**Calculated change in volume per atom and distance to the site's neighbours for point defects in crystals that contain silicon**

Below you will find 15 point defects in crystals that contain silicon, each with its change in volume per atom and distance to the site's neighbours as calculated in tblite 0.8.0 with GFN1-xTB.

```
crystal    crystal structure                                                            defect  change in volume (%)  mean distance to neighbours (Å)
Si                      R-3m                    12.5% P, −2% biaxial strain in the (111) plane                −0.812                             2.38
Si5PbC6                 P3m1                                        Ga-doped, cell of 36 atoms                 0.857                             2.13
SiGe7                   Cmm2  P-doped, −1% biaxial strain in the (110) plane, cell of 32 atoms                 0.557                             2.47
Si7SnC8                   Cm                                         P-doped, cell of 32 atoms                 3.385                             2.26
Si2GeSn                 P3m1                                        Sb-doped, cell of 32 atoms                −0.441                             2.65
Si3Ge5                 P-43m                                         N-doped, cell of 32 atoms                −2.766                             2.26
Si7Ge6Sn                 R3m                                         B-doped, cell of 42 atoms                −2.023                             2.23
SiGe11                  P3m1                                        Sb-doped, cell of 48 atoms                 0.755                             2.68
Si7Ge8Sn                  Cm                                        Sb-doped, cell of 32 atoms                 1.022                             2.66
SiGe15                    Pm                                                           6.67% P                −1.203                             2.49
Si7Sn                   Amm2                                        Al-doped, cell of 32 atoms                −0.146                             2.48
Si5SnC6                 P3m1                                        Al-doped, cell of 48 atoms                −0.461                             2.01
Si2Ge                     Cm                                        Ga-doped, cell of 24 atoms                 1.201                             2.53
Si5GeN8                   Pm                                                           6.25% O                 1.902                             1.94
Si5Ge3Sn2                R3m                                                            25% Sb                −0.504                             2.62
```

If you sort the crystals by distance to the site's neighbours, the change in volume per atom jumps around without any clear trend.